Calculations with PBE in VASP were carried out for 16 crystals that contain tin, and the resulting volume per atom and maximum atomic spin moment are tabulated below.

| crystal | structure | volume per atom (Å³) | max. spin moment of an atom (μB) |
|---|---|---|---|
| Fe20Sn3B6 | Fm-3m | 10.94 | 2.2 |
| Co4SnSb12 | Im-3 | 22.85 | 0.0 |
| PrAuSn | P6_3/mmc | 26.06 | 2.1 |
| Zr3Cr3Si5Sn | Immm | 15.67 | 0.0 |
| NiSnPb | I4_1/acd | 21.69 | 0.0 |
| Rb4Ni7Sn2 | R-3m | 24.66 | 0.7 |
| Mg4NiPt4Sn6 | R3m | 21.20 | 0.0 |
| IrSnO4 | Cmmm | 11.91 | 0.3 |
| LiCoSn4 | I4/mcm | 20.64 | 0.0 |
| Mn5Ge2Sn | Pbam | 13.98 | 2.6 |
| V3Fe3Sn2 | P-6m2 | 14.72 | 2.0 |
| RbNi4Sn6 | Fddd | 20.95 | 0.0 |
| Co6Sn4C | P6_3/mmc | 14.53 | 0.0 |
| MnCu2SnSe4 | I-42m | 24.24 | 4.1 |
| Sc10FeGe6Sn | P-31m | 19.71 | 2.1 |
| Ni2AgSn2 | I4_1/amd | 18.64 | 0.0 |

The largest volume per atom in the table is found for PrAuSn, at 26.06 Å³, and the smallest volume per atom for Fe20Sn3B6, at 10.94 Å³. When the volume per atom is compared with the maximum atomic spin moment, no consistent pattern is found for these crystals. A similar volume per atom does not guarantee a similar maximum atomic spin moment. For Rb4Ni7Sn2 and MnCu2SnSe4, the volume per atom is 24.66 Å³ and 24.24 Å³, but the maximum atomic spin moment is 0.7 μB and 4.1 μB. For the 3 crystals that contain iron, the volume per atom averages 15.12 Å³. The remaining crystals average 19.77 Å³. Since PBE usually gives slightly larger volumes than measured, the calculated densities are slightly too low. The calculations do not decide whether all the crystals can be made, and some of them have not been made at all.